### Computed maximum atomic spin moments for a set of crystals that contain oxygen

We calculated the maximum atomic spin moments of 11 crystals that contain oxygen with vdW-DF, using SIESTA, and collect the results in the table below. Prior to these calculations, the crystal structures were relaxed with PBEsol. Unlike the other columns, the mean atomic mass does not result from the calculations and is obtained from the formula alone.

```
crystal	max. spin moment of an atom (μB)	mean atomic mass (u)
Li2FeO3 (C2/m)	1.70	19.6
NaVO2 (C2/m)	1.59	26.5
TiVO4 (Cmmm)	0.93	27.1
CaV4O8 (R-3m)	1.44	28.6
LiCr4AsO8 (I-4m2)	2.67	29.8
CaNi4O8 (R-3m)	1.23	31.0
VSO (Pmn2_1)	0.91	33.0
ZnNi3O4 (R-3m)	1.33	38.2
ZrHf2V2O10 (R3m)	1.09	47.3
MnAgO2 (P6_3/mmc)	3.62	48.7
TaVO4 (Cmmm)	1.71	49.3
```

We find no evident connection between the mean atomic mass and the maximum atomic spin moment for this set of crystals. The 6 crystals that contain vanadium have a mean maximum atomic spin moment of 1.28 μB, compared with 2.11 μB for the remaining crystals. The largest maximum atomic spin moment in the table belongs to MnAgO2 (3.62 μB) and the smallest maximum atomic spin moment to VSO (0.91 μB).